We calculated the Debye temperature and lattice parameter a of 12 crystals with the zinc-blende structure with SevenNet-l3i5, using SevenNet. The table shows the results.

| crystal | elastic Debye temperature (K) | a (Å) |
|---|---|---|
| BAs | 467.5 | 4.8201 |
| GaP | 372.5 | 5.5053 |
| InAs | 215.6 | 6.1917 |
| SiC | 945.9 | 4.3801 |
| CdTe | 147.0 | 6.6260 |
| GaSb | 189.0 | 6.1670 |
| GaAs | 278.0 | 5.7529 |
| AlN | 893.1 | 4.4013 |
| ScN | 508.2 | 4.8954 |
| AlAs | 341.4 | 5.7348 |
| CdS | 206.7 | 5.9405 |
| SiGe | 383.2 | 5.5930 |

The Debye temperature ranges from 147.0 K for CdTe to 945.9 K for SiC. The lattice parameter a and the Debye temperature tend to move in opposite directions: a larger lattice parameter a usually goes with a lower Debye temperature. An exception is InAs, whose lattice parameter a of 6.1917 Å is larger than that of GaSb (6.1670 Å), while its Debye temperature, 215.6 K, is higher than that of GaSb, 189.0 K. The series BAs 467.5 K, AlAs 341.4 K, GaAs 278.0 K, InAs 215.6 K differs in only one element, taken further down the same group each time, and the Debye temperature decreases throughout.